**Crystals of four elements: effective electron mass and band gap**

We look at the effective electron mass and band gap of 12 crystals of four elements. The numbers are calculated, not measured. The method is mBJ, and the program is VASP 6.6.1. The atomic positions and cells had already been relaxed with PBE. Mean atomic mass needs no calculation of the crystal. The formula fixes it.

```
crystal      structure  electron mass (mₑ)  band gap (eV)  mean atomic mass (u)
ZrSnPb2O6          R3m               0.411          3.885                 72.03
Ba2TiPbO6        Fm-3m               0.340          1.720                 62.57
RbLiTa2O6          R3m               0.845          3.927                 55.03
Sr2HfTiO6        Fm-3m               0.942          3.558                 49.76
GaInCu2O4        P-3m1               0.563          0.651                 46.95
ScTaGe2O6        Fm-3m               0.359          2.593                 46.72
YAlInN3           I4mm               0.191          1.801                 45.45
CsSbH2O4          P2_1               1.028          4.873                 40.09
ScAl3Ga4S12         R3               0.355          2.211                 39.48
ScGa2BN4            Pm               0.461          3.372                 31.41
RbLi6BiO6         R-3m               0.639          2.510                 30.86
NaCuH2S2          Pccm               0.682          2.737                 25.45
```

The largest band gap in the table is that of CsSbH2O4. The smallest is that of GaInCu2O4. A larger band gap usually means a larger effective electron mass in this table. The link is a tendency, not an exact one.

ZrSnPb2O6 and RbLi6BiO6 do not fit the tendency. ZrSnPb2O6 has a larger band gap (3.885 eV, against 2.510 eV for RbLi6BiO6). Its effective electron mass is smaller all the same (0.411 mₑ, against 0.639 mₑ). The band gap of ZrSnPb2O6 is 3.885 eV, and that of RbLiTa2O6 is 3.927 eV. These are close. The effective electron mass is not: 0.411 mₑ for ZrSnPb2O6, 0.845 mₑ for RbLiTa2O6.